SCAN+rVV10 calculations in VASP 6.6.1 supply the mean nearest-neighbour distance and density of states near the Fermi level for the 9 crystals of three elements of this table. Mean atomic masses come from the chemical formulas, not from the calculations.

```
crystal  structure  mean atomic mass (u)  mean nearest-neighbour distance (Å)  DOS within 0.2 eV of the Fermi level (states/eV per atom)
Ta5NbC3       P31m                   115                                 2.17                                                       0.24
TiBiO3        R-3c                    61                                 2.09                                                       0.39
TiPdSi       P-62m                    61                                 2.49                                                       0.51
Hf5NbC3       P31m                   113                                 2.23                                                       0.75
TiTa2N      P4/nmm                   106                                 2.21                                                       0.57
Ti5NbC3       P31m                    41                                 2.12                                                       0.80
TiCoSi       P-62m                    45                                 2.39                                                       0.63
GaAu5P      P4/mmm                   155                                 2.65                                                       0.33
MgPt2W      P4/mmm                   150                                 2.74                                                       0.40
```

Ti5NbC3 has the highest density of states near the Fermi level in the table (0.80 states/eV per atom). The lowest belongs to Ta5NbC3 (0.24 states/eV per atom). The density of states near the Fermi level mostly falls as the mean atomic mass rises across the table.

One exception is Hf5NbC3. It has a higher mean atomic mass than TiBiO3, 113 u against 61 u, but a higher density of states near the Fermi level, 0.75 states/eV per atom against 0.39 states/eV per atom. With almost equal mean atomic mass, 115 u for Ta5NbC3 and 113 u for Hf5NbC3, the two differ clearly in density of states near the Fermi level: 0.24 states/eV per atom against 0.75 states/eV per atom.